### Gap between filled and empty levels and maximum atomic spin moment of point defects in crystals that contain oxygen

Here are the calculated gap between filled and empty levels and maximum atomic spin moment of 11 point defects in crystals that contain oxygen. Method: r2SCAN, run in Quantum ESPRESSO 7.5. Geometries were taken from an earlier relaxation with PBE.

| crystal | crystal structure | defect | gap between filled and empty levels (eV) | max. spin moment of an atom (μB) |
|---|---|---|---|---|
| ScTaSi2O8 | I-4m2 | 25% Al | 0.000 | 0.15 |
| HfTi3O8 | Cmmm | Nb-doped, cell of 24 atoms | 0.000 | 0.17 |
| RbClO3 | R3m | Cl vacancy, cell of 34 atoms | 1.934 | 0.31 |
| MgSiO3 | C2/m | Ag-doped, cell of 30 atoms | 0.266 | 0.39 |
| LiCoO2 | R-3m | Cl-doped, cell of 28 atoms | 0.000 | 0.40 |
| SiCO4 | C222_1 | 12.5% N | 2.143 | 0.45 |
| ZrHfSi2O8 | I-4m2 | 12.5% N | 1.422 | 0.56 |
| HfO2 | P4_2/nmc | 25% N, +1% biaxial strain in the (001) plane | 0.965 | 0.67 |
| Ba2ZrTiO6 | Fm-3m | 16.7% N | 0.000 | 0.67 |
| YAlO3 | P3m1 | 16.7% N | 0.000 | 0.71 |
| TiSiO4 | I4_1md | 25% V | 1.170 | 0.85 |

Sorted by maximum atomic spin moment, the crystals show no clear pattern in gap between filled and empty levels.